This table contains the change in volume per atom and maximum atomic spin moment of 13 point defects in crystals that contain chromium. All values were obtained from calculations with PBE in VASP 6.6.1.

| crystal | crystal structure | defect | change in volume (%) | max. spin moment of an atom (μB) |
|---|---|---|---|---|
| MnCrTl2Cl6 | P4/mmm | 16.7% O | −9.618 | 4.298 |
| Cr2Se3 | R-3 | 25% Sn | 10.368 | 2.994 |
| Cr2CdS4 | spinel | Au-doped, cell of 28 atoms | −1.547 | 2.889 |
| CrAgO2 | R-3m | Zn-doped, cell of 28 atoms | −0.565 | 2.798 |
| ZnCr2O4 | I4_1/amd | N-doped, cell of 28 atoms | −0.351 | 2.754 |
| Cr2CuS4 | spinel | Li-doped, cell of 28 atoms | 0.961 | 2.715 |
| TaCrO4 | Cmmm | Hf-doped, cell of 24 atoms | 0.189 | 2.643 |
| BaCr2As2 | I4/mmm | Sr-doped, cell of 25 atoms | −1.180 | 2.543 |
| CrFeN2 | P3m1 | 12.5% S | 3.299 | 1.545 |
| CrH2 | fluorite | Zr-doped, cell of 24 atoms | 7.362 | 1.465 |
| Cr2AlC | P6_3/mmc | 25% Ni | 0.341 | 1.129 |
| Sr3CrN3 | P6_3/m | Ni-doped, cell of 28 atoms | −1.305 | 0.709 |
| CrSi2 | P6_422 | P-doped, cell of 27 atoms | 0.044 | 0.349 |

The maximum atomic spin moment does not appear to follow the change in volume per atom in any consistent way across this set of crystals. Of the crystals in the table, MnCrTl2Cl6 with 16.7% O has the largest maximum atomic spin moment (4.298 μB) and P-doped CrSi2 the smallest (0.349 μB).